**Computed values for carbon vacancies: defect formation energy and density of states near the Fermi level**

Calculations with PBEsol, performed in GPAW, provide the defect formation energy and density of states near the Fermi level of 10 carbon vacancies, which are shown in the table.

```
crystal     crystal structure                                              defect  defect formation energy (eV)  DOS within 0.4 eV of the Fermi level (states/eV per atom)
Si3C                     P3m1                         C vacancy, cell of 35 atoms                          -2.2                                                       0.18
SiGe2C                     Cm           C vacancy (site 1 of 2), cell of 31 atoms                           0.4                                                       0.19
Si5Ge2SnC4                 Cm           C vacancy (site 2 of 4), cell of 23 atoms                           1.5                                                       0.19
Nb2CO                    R-3m                         C vacancy, cell of 27 atoms                           0.9                                                       0.29
WSiC2                    P3m1           C vacancy (next to 4 W), cell of 31 atoms                           0.0                                                       0.30
TiVC2                  P4/mmm  C vacancy (next to 4 Ti and 2 V), cell of 31 atoms                           0.3                                                       0.39
Ta2VC3                 I4/mmm  C vacancy (next to 2 Ta and 4 V), cell of 29 atoms                          -0.2                                                       0.42
InC                 rock salt                         C vacancy, cell of 31 atoms                          -0.6                                                       0.48
CrCS                   Pmn2_1                         C vacancy, cell of 23 atoms                          -1.1                                                       0.66
Ti3TlC                  Pm-3m                         C vacancy, cell of 34 atoms                           2.7                                                       0.91
```

Sorting the crystals by defect formation energy reveals no consistent pattern in their density of states near the Fermi level. In this set, the C vacancy in Ti3TlC stands at the top in defect formation energy, with 2.7 eV, and the C vacancy in Si3C at the bottom, with -2.2 eV. All defects considered here are neutral. Their energies are given for atoms exchanged with the pure elements.